### Table of work function and density of states near the Fermi level: films with (100) faces

Listed here are the work function and density of states near the Fermi level of 14 films with (100) faces, as obtained from PBEsol calculations run in SIESTA. Before these calculations, all structures were relaxed with r2SCAN.

```
crystal          crystal structure    film  work function (eV)  DOS within 0.2 eV of the Fermi level (states/eV per atom)
HfSi(100)                     Pnma  10.2 Å                 2.5                                                      0.491
ZrHf3Ti2N6(100)               C2/m   4.7 Å                 3.1                                                      0.596
La2Ni2Sn(100)               P4/mbm   3.7 Å                 1.8                                                      1.067
YScSb(100)                  P4/nmm   4.3 Å                 2.6                                                      1.661
Ca2CuCl2O2(100)             I4/mmm   7.6 Å                 5.2                                                      0.383
SrSnP(100)                  P4/nmm   8.6 Å                 3.0                                                      0.346
Al2CoNi(100)                  P2_1   9.1 Å                 4.4                                                      0.600
NbWSi2Ge2(100)                C2/m  12.2 Å                 4.2                                                      0.554
RuWO4(100)                    Cmmm  10.2 Å                 5.4                                                      0.677
Pd4S(100)                  P-42_1c   5.1 Å                 5.2                                                      1.066
Lu2Pd2Pb(100)               P4/mbm  11.5 Å                 3.0                                                      0.485
TaPt3(100)                    Pmmn   6.8 Å                 5.0                                                      0.378
TaW(100)                      Cmmm   6.4 Å                 3.4                                                      1.552
NiPdSi2(100)                  P2_1  13.5 Å                 4.8                                                      0.340
```

- We see no clear connection between the density of states near the Fermi level and the work function of these crystals.
- The highest density of states near the Fermi level in the table belongs to YScSb(100), at 1.661 states/eV per atom. The lowest belongs to NiPdSi2(100), at 0.340 states/eV per atom.
- With a density of states near the Fermi level of 1.067 states/eV per atom for La2Ni2Sn(100) and 1.066 states/eV per atom for Pd4S(100), the two are almost equal in density of states near the Fermi level. Their work function, however, differs clearly: 1.8 eV against 5.2 eV.